## Calculated density and mean nearest-neighbour distance for crystals of three elements

For 14 crystals of three elements we calculated the density and mean nearest-neighbour distance with PBEsol, using VASP, and the results are collected in the following table.

\begin{tabular}{lrrr}
\hline
crystal & structure & density (g/cm³) & mean nearest-neighbour distance (Å) \\
\hline
Ir8Si7Ge & R3 & 14.02 & 2.4687 \\
Ru4Ge3Sn & R3 & 10.36 & 2.4923 \\
Co2CuMo & P4/mmm & 9.99 & 2.5026 \\
GaFe6Sn & P4/mmm & 8.78 & 2.5487 \\
Mn3NiN & P4/mmm & 7.74 & 2.0043 \\
TiTaSi4 & C2/m & 6.60 & 2.4920 \\
In5BiSb4 & Imm2 & 5.97 & 2.8316 \\
InCuBr3 & P2\_1/c & 5.64 & 2.5663 \\
CdSiAs2 & I-42d & 5.07 & 2.4349 \\
Ge4SeS3 & R-3m & 4.93 & 2.6871 \\
LiNbF3 & R-3c & 4.65 & 1.9285 \\
YFeS3 & cubic perovskite & 4.51 & 2.4143 \\
Ca2SbI & R-3m & 4.08 & 3.1449 \\
Li3BiS3 & R3c & 4.06 & 2.4139 \\
\hline
\end{tabular}

Ir8Si7Ge has the highest density here, 14.02 g/cm³, while Li3BiS3 has the lowest density, 4.06 g/cm³. For these crystals, the mean nearest-neighbour distance and the density seem to vary independently of each other.